## Calculated electron affinity, minimum direct gap, surface energy and ionisation energy of films that contain gallium

The following 15 films that contain gallium are listed with their electron affinity, minimum direct gap, surface energy and ionisation energy, as calculated with r2SCAN in the program VASP 6.6.1.

<table>
<tr><th>crystal</th><th>crystal structure</th><th>film</th><th>electron affinity (eV)</th><th>minimum direct gap (eV)</th><th>surface energy (J/m²)</th><th>ionisation energy (eV)</th></tr>
<tr><td>AlGaIn3Sb5(11-20)</td><td>R3m</td><td>9.0 Å</td><td>3.86</td><td>1.191</td><td>0.463</td><td>4.86</td></tr>
<tr><td>Ga2BSbAs2(11-20)</td><td>P3m1</td><td>9.7 Å</td><td>4.16</td><td>1.067</td><td>0.739</td><td>5.00</td></tr>
<tr><td>Al2GaSb3(11-20)</td><td>P3m1</td><td>6.5 Å</td><td>4.77</td><td>0.589</td><td>0.651</td><td>5.04</td></tr>
<tr><td>Al5GaSb6(010)</td><td>Cm</td><td>6.6 Å</td><td>4.78</td><td>0.458</td><td>0.694</td><td>5.06</td></tr>
<tr><td>Ga3Sb2P(010)</td><td>Imm2</td><td>6.2 Å</td><td>4.76</td><td>0.586</td><td>0.633</td><td>5.07</td></tr>
<tr><td>Ga2AsP(11-20)</td><td>R3m</td><td>11.8 Å</td><td>4.06</td><td>1.746</td><td>0.791</td><td>5.34</td></tr>
<tr><td>GaAgO2(11-20)</td><td>R-3m</td><td>6.0 Å</td><td>4.31</td><td>1.212</td><td>1.050</td><td>5.52</td></tr>
<tr><td>Ga2InAs2P(100)</td><td>Imm2</td><td>4.1 Å</td><td>3.54</td><td>2.107</td><td>0.562</td><td>5.53</td></tr>
<tr><td>GaInAsN(11-20)</td><td>P3m1</td><td>3.7 Å</td><td>3.45</td><td>2.171</td><td>0.516</td><td>5.54</td></tr>
<tr><td>AlGaIn2P4(010)</td><td>Cm</td><td>10.0 Å</td><td>4.20</td><td>1.729</td><td>0.817</td><td>5.60</td></tr>
<tr><td>Ga2PN(11-20)</td><td>P3m1</td><td>3.5 Å</td><td>3.07</td><td>2.621</td><td>0.372</td><td>5.69</td></tr>
<tr><td>Al3GaInP5(11-20)</td><td>R3m</td><td>5.9 Å</td><td>4.92</td><td>0.842</td><td>0.966</td><td>5.73</td></tr>
<tr><td>Ga4InP5(010)</td><td>Cm</td><td>3.9 Å</td><td>3.62</td><td>2.356</td><td>0.665</td><td>5.78</td></tr>
<tr><td>AlGa5N6(10-10)</td><td>P31m</td><td>9.5 Å</td><td>3.69</td><td>2.420</td><td>1.977</td><td>6.11</td></tr>
<tr><td>InGaZnO4(11-20)</td><td>R3m</td><td>8.3 Å</td><td>4.39</td><td>1.999</td><td>1.255</td><td>6.24</td></tr>
</table>

Among these crystals, the minimum direct gap is largest for Ga2PN(11-20) and smallest for Al5GaSb6(010), at 2.621 eV and 0.458 eV respectively. Crystals with a larger electron affinity tend to have a smaller minimum direct gap. One counterexample is InGaZnO4(11-20), whose electron affinity of 4.39 eV is larger than that of AlGaIn3Sb5(11-20) (3.86 eV), although its minimum direct gap, 1.999 eV, is larger than the 1.191 eV of AlGaIn3Sb5(11-20). Grouping the table shows a mean minimum direct gap of 0.778 eV among the 5 crystals that contain antimony and of 1.920 eV among the remainder.